### Crystals that contain zinc, band gap and density

Below are the band gap and density for 9 crystals that contain zinc. I computed every value with PBEsol in SIESTA 5.4.2.

```
crystal              band gap (eV)  density (g/cm³)
ZnBeSe2 (P3m1)               2.286             4.87
Hf2Zn (I4/mmm)               0.000            12.40
Nb4Zn3Ga6Si3 (Pmm2)          0.000             7.42
HfZnF6 (Fm-3m)               6.661             4.59
ZnCdSnO3 (Imm2)              0.000             6.12
ZnGeN2 (P2_1/c)              1.652             5.72
MgZn3O4 (P-4m2)              1.308             4.97
ZnHgS2 (P6_3mc)              0.557             6.06
ZnBe4Pd (F-43m)              0.000             6.11
```

Crystals with a larger band gap mostly have a lower density, though not in every case. Compare ZnGeN2 and MgZn3O4. The band gap of ZnGeN2 is larger (1.652 eV against 1.308 eV), and still its density is higher (5.72 g/cm³ against 4.97 g/cm³). Of all rows, Hf2Zn shows the highest density, at 12.40 g/cm³. The lowest density belongs to HfZnF6, at 4.59 g/cm³.